Listed in this table are 18 point defects in crystals that contain germanium, together with their density of states near the Fermi level and maximum shift of a host atom. All values were calculated with PBEsol using the unnamed code.

| crystal | crystal structure | defect | DOS within 0.4 eV of the Fermi level (states/eV per atom) | max. shift of a host atom (Å) |
|---|---|---|---|---|
| Ti3NbSi3Ge | Pm | H interstitial, cell of 33 atoms | 0.6 | 0.51 |
| Zr2TaGe2 | P4/mbm | Ge-on-Zr antisite, cell of 40 atoms | 0.5 | 0.09 |
| HfFeGe | P-62m | Ge vacancy (next to 6 Fe and 3 Hf), cell of 26 atoms | 0.7 | 0.60 |
| TiPdGe | P-62m | C interstitial, cell of 28 atoms | 0.6 | 0.20 |
| Si2Ge3Sn | P3m1 | Ge vacancy (next to 4 Si), cell of 23 atoms | 0.2 | 1.89 |
| SiGeSn2 | P3m1 | Sn-on-Ge antisite (next to 1 Ge and 3 Sn), cell of 32 atoms | 0.2 | 0.13 |
| Ni8Ge | I4/mmm | Ni vacancy (next to 2 Ge and 10 Ni), cell of 26 atoms | 1.5 | 0.05 |
| Pt2SiGe | Pm | Si interstitial, cell of 33 atoms | 0.3 | 1.58 |
| Pt4Si3Ge | Pm | C interstitial, cell of 33 atoms | 0.2 | 0.77 |
| SiGe2Sn | Pmn2_1 | Ge-on-Si antisite, cell of 32 atoms | 0.1 | 0.05 |
| SiGe2C | P3m1 | Ge vacancy (next to 1 C), cell of 31 atoms | 0.2 | 0.59 |
| ScAgGe | P-62m | Ag interstitial, cell of 28 atoms | 0.4 | 1.26 |
| Ni2Pt2Si3Ge | Pm | Si vacancy (next to 2 Ni, 4 Pt and 2 Si), cell of 31 atoms | 0.3 | 0.15 |
| PdPt7Si7Ge | Pm | Si vacancy (site 4 of 7), cell of 31 atoms | 0.2 | 0.11 |
| Si2GeC | P3m1 | Ge-on-C antisite (site 2 of 2), cell of 32 atoms | 0.2 | 0.52 |
| W2MoSi4Ge2 | Fmm2 | Ge-on-Si antisite (next to 1 Ge, 3 Mo, 4 Si and 2 W), cell of 27 atoms | 0.2 | 0.03 |
| CoNiSiGe | Pmn2_1 | Si-on-Ge antisite, cell of 32 atoms | 0.4 | 0.10 |
| Si7Ge2SnC6 | Pm | C vacancy (site 5 of 6), cell of 31 atoms | 0.1 | 1.28 |

The values of maximum shift of a host atom lie between 0.03 Å, found for the Ge-on-Si antisite in W2MoSi4Ge2, and 1.89 Å, found for the Ge vacancy in Si2Ge3Sn. No clear relation between the density of states near the Fermi level and the maximum shift of a host atom can be discerned in this table.